### Table of electron affinity, band gap and ionisation energy for films that contain magnesium

For 10 films that contain magnesium, the electron affinity, band gap and ionisation energy were calculated with revPBE using GPAW, and the results are collected below. Before the property calculations, each structure was relaxed with PBE.

```
crystal,crystal structure,film,electron affinity (eV),band gap (eV),ionisation energy (eV)
MgSiO3(001),C2/c,7.4 Å,3.1,2.599,5.67
MgHgS2(11-20),R3m,4.1 Å,3.4,2.668,6.05
Mg2Zn8Te5S5(11-20),–,"8 Å, Te at the surface",3.1,2.396,5.52
SrMgS2(001),–,"12 Å, Mg at the surface",4.0,1.891,5.92
MgZnO2(11-20),P3m1,8.2 Å,3.4,2.175,5.58
MgCd2Se3(10-10),P6_3mc,3.8 Å,3.3,2.268,5.59
MgSiN2(100),Pna2_1,13.3 Å,2.4,2.260,4.65
MgSnBi2(11-20),R3m,4.8 Å,3.8,0.671,4.44
MgPbSeS(11-20),R3m,8.1 Å,3.1,2.000,5.08
Mg2Sn(111),antifluorite,3.9 Å,3.4,0.262,3.70
```

- Of all entries, MgHgS2(11-20) has the highest ionisation energy, at 6.05 eV, and Mg2Sn(111) the lowest ionisation energy, at 3.70 eV.
- Across the table, a higher ionisation energy and a larger band gap generally occur together.
- Compared with Mg2Zn8Te5S5(11-20), SrMgS2(001) has a higher ionisation energy (5.92 eV versus 5.52 eV) and yet a smaller band gap (1.891 eV versus 2.396 eV).
- The 4 crystals that contain sulfur have a mean ionisation energy of 5.64 eV, the others one of 4.94 eV.